## Calculated volume per atom, formation energy, density and density of states near the Fermi level of crystals of space group P4/mmm that contain oxygen

Listed below are volume per atom, formation energy, density and density of states near the Fermi level for 8 crystals of space group P4/mmm that contain oxygen. None of the values is measured, since all come from PBEsol calculations in VASP.

```
crystal    volume per atom (Å³)  formation energy (eV/atom)  density (g/cm³)  DOS within 0.2 eV of the Fermi level (states/eV per atom)
BaSrTa2O6                  13.3                       −2.99             8.52                                                       0.24
LaTiAl2O6                  10.0                       −2.90             5.59                                                       0.25
Sr2CrCuO4                  13.2                       −2.01             5.57                                                       0.36
Mg2ZnCuO4                   9.4                       −1.90             5.35                                                       0.17
ZrZnSeO2                   17.9                       −1.67             4.97                                                       0.28
Sr2CoCuO6                  11.0                       −1.64             5.92                                                       0.65
FeNiO2                      9.3                       −0.73             6.57                                                       1.01
Pt2SeO                     15.0                        0.37            13.45                                                       0.61
```

- Where the formation energy is higher, the density of states near the Fermi level is usually higher as well.
- Mg2ZnCuO4 runs against this tendency when compared with LaTiAl2O6. Its formation energy is higher, with −1.90 eV/atom as opposed to −2.90 eV/atom. Its density of states near the Fermi level, however, is lower, with 0.17 states/eV per atom as opposed to 0.25 states/eV per atom.
- FeNiO2 shows the highest density of states near the Fermi level in the table, with 1.01 states/eV per atom. Mg2ZnCuO4 lies at the other end, with 0.17 states/eV per atom.
- ZrZnSeO2 and Sr2CoCuO6 have nearly the same formation energy, −1.67 eV/atom and −1.64 eV/atom. Their densities of states near the Fermi level differ clearly, at 0.28 states/eV per atom and 0.65 states/eV per atom.